For 6 crystals of space group Fm-3m that contain platinum, the Debye temperature, volume per atom, elastic constant C12 and elastic constant C11 were calculated with EAM using LAMMPS. The results are tabulated below.

| crystal | elastic Debye temperature (K) | volume per atom (Å³) | C12 (GPa) | C11 (GPa) |
|---|---|---|---|---|
| CoNi6Pt | 388.0 | 11.1 | 170.60 | 253.89 |
| FeNi6Pt | 381.2 | 11.1 | 171.06 | 242.03 |
| Au7Pt | 159.2 | 16.7 | 156.88 | 187.35 |
| Al7Pt | 388.7 | 15.7 | 79.82 | 147.13 |
| CuPt7 | 261.6 | 14.5 | 246.57 | 347.13 |
| AuPt7 | 213.7 | 15.3 | 241.99 | 316.84 |

The highest elastic constant C12 in the table belonged to CuPt7 (246.57 GPa), the lowest to Al7Pt (79.82 GPa). Crystals with a higher elastic constant C11 mostly had a higher elastic constant C12 as well. CoNi6Pt and FeNi6Pt went against this tendency. CoNi6Pt had the higher elastic constant C11 (253.89 GPa against 242.03 GPa), yet its elastic constant C12 (170.60 GPa) was lower than that of FeNi6Pt (171.06 GPa).